**Table of outward shift of the neighbours and maximum atomic spin moment for point defects in crystals that contain zinc**

This table holds calculated values of the outward shift of the neighbours and maximum atomic spin moment for 10 point defects in crystals that contain zinc. The calculations were done in the unnamed code at the PBEsol level.

```
crystal        crystal structure                                                                               defect  mean outward shift of neighbours (Å)  max. spin moment of an atom (μB)
Mg2ZnCdO4                     Pm  Mg vacancy (site 2 of 2), +0.8% biaxial strain in the (001) plane, cell of 31 atoms                                 0.449                               0.3
MgZnSn2O6                     R3                                    Zn-on-Sn antisite (site 2 of 2), cell of 40 atoms                                -0.005                               0.2
ZnF2                        Pbcn                                                         Zn vacancy, cell of 23 atoms                                 0.184                               0.1
Zn3TeO6                       R3                                           Zn vacancy (site 1 of 3), cell of 39 atoms                                 0.116                               0.2
ZnCd2Hg3Te3S3                 Cm                                    Te-on-Hg antisite (site 1 of 2), cell of 36 atoms                                 0.101                               0.0
MnZnNi6                   P4/mmm                                           Ni vacancy (site 1 of 2), cell of 31 atoms                                -0.024                               3.1
MnZnAl4Te8                    C2                                           Al vacancy (site 2 of 2), cell of 27 atoms                                -0.285                               3.8
MgZnO2                      C2/m                                           Zn vacancy (site 1 of 2), cell of 23 atoms                                 0.108                               0.2
ZnCO3                       R-3c                                                          C vacancy, cell of 39 atoms                                -0.014                               1.0
ZnH4SeN2                    P2_1                                                   N-on-Se antisite, cell of 32 atoms                                -0.110                               0.6
```

Crystals with a larger outward shift of the neighbours mostly have a smaller maximum atomic spin moment, although this is a tendency rather than a strict rule. Not every pair follows this. Although the Mg vacancy in Mg2ZnCdO4 has a larger outward shift of the neighbours than the Te-on-Hg antisite in ZnCd2Hg3Te3S3 (0.449 Å against 0.101 Å), its maximum atomic spin moment is larger (0.3 μB against 0.0 μB). The largest maximum atomic spin moment in the table belongs to the Al vacancy in MnZnAl4Te8 (3.8 μB). The smallest maximum atomic spin moment belongs to the Te-on-Hg antisite in ZnCd2Hg3Te3S3 (0.0 μB).